Crystals of space group Pm: effective hole mass, volume per atom and effective electron mass

For 8 crystals of space group Pm, the table gives the effective hole mass, volume per atom and effective electron mass obtained from r2SCAN calculations in VASP 6.6.1. Unlike the other columns, the mean atomic mass comes from the formula rather than from the calculations.

| crystal | mean atomic mass (u) | hole mass (mₑ) | volume per atom (Å³) | electron mass (mₑ) |
|---|---|---|---|---|
| TaNbAs2O10 | 41.7 | 1.8 | 11.359 | 0.4 |
| Cu3AgSb4S8 | 65.1 | 1.7 | 21.609 | 0.4 |
| Si7SnC8 | 25.7 | 0.6 | 10.977 | 0.3 |
| Al5InAs5P | 54.6 | 0.3 | 23.286 | 0.3 |
| MgZn3S4 | 43.6 | 0.5 | 20.299 | 0.2 |
| Al6Sb3As2P | 59.0 | 0.2 | 25.601 | 0.2 |
| MgZnCd2Te4 | 103.1 | 0.3 | 33.140 | 0.1 |
| MgZn3Cd4Te5Se3 | 96.6 | 0.3 | 29.919 | 0.1 |

Of all entries, MgZnCd2Te4 shows the largest volume per atom and Si7SnC8 the smallest, with 33.140 Å³ and 10.977 Å³ respectively. In general, a higher mean atomic mass goes with a larger volume per atom in this table. An exception is Cu3AgSb4S8 against Al5InAs5P: Cu3AgSb4S8 has the higher mean atomic mass of the two (65.1 u against 54.6 u), yet its volume per atom of 21.609 Å³ is smaller than that of Al5InAs5P (23.286 Å³). Of the entries, 3 contain magnesium, and their mean volume per atom is 27.786 Å³, compared with 18.566 Å³ for the remaining crystals.